This entry recorded the electronic permittivity, formation energy and bulk modulus of 6 crystals that contain aluminium. All values were calculated at the r2SCAN level with the unnamed code.

| crystal | structure | electronic relative permittivity | formation energy (eV/atom) | bulk modulus (GPa) |
|---|---|---|---|---|
| GaAlP2 | P3m1 | 8.315 | -0.6271 | 88.9 |
| Al3As2P | Imm2 | 7.911 | -0.6686 | 80.6 |
| Al2AsP | F-43m | 7.746 | -0.6830 | 82.9 |
| ZnAlGaSe4 | I-4 | 6.145 | -0.8803 | 44.4 |
| Al3Ga2InN6 | P31m | 4.995 | -1.0120 | 193.2 |
| ScAlO3 | R3c | 3.906 | -3.5381 | 195.3 |

- Sorting by electronic permittivity and sorting by formation energy gave identical orders for all crystals in the table.
- No crystal in the table exceeded GaAlP2 in electronic permittivity, which came to 8.315, and none fell below ScAlO3, at 3.906.
- A mean electronic permittivity of 7.991 was found for the 3 crystals that contain phosphorus, compared with 5.015 for the remainder.